# Crystals of space group Cmmm that contain oxygen: density of states near the Fermi level, formation energy and mean nearest-neighbour distance

Below are 9 crystals of space group Cmmm that contain oxygen. For each, the table gives density of states near the Fermi level, formation energy and mean nearest-neighbour distance, calculated with PBEsol in VASP.

```
crystal    DOS within 0.2 eV of the Fermi level (states/eV per atom)  formation energy (eV/atom)  mean nearest-neighbour distance (Å)
Pd2PbO3                                                        0.583                      -0.503                                2.114
W2Te3O3                                                        0.436                      -0.843                                2.190
RhIrO4                                                         0.507                      -0.936                                1.948
In4TeSeO4                                                      0.217                      -0.973                                2.390
MoSeO4                                                         0.479                      -1.164                                1.983
BaCd3O4                                                        0.137                      -1.287                                2.284
RuWO4                                                          0.455                      -1.617                                1.959
BaCuO2                                                         0.359                      -1.664                                2.138
TiNbO4                                                         0.573                      -2.909                                1.982
```

Crystals with a higher density of states near the Fermi level mostly have a smaller mean nearest-neighbour distance. The trend is not strict. Take Pd2PbO3 and RuWO4. Pd2PbO3 has the higher density of states near the Fermi level, 0.583 states/eV per atom against 0.455 states/eV per atom. But its mean nearest-neighbour distance is larger, 2.114 Å against 1.959 Å.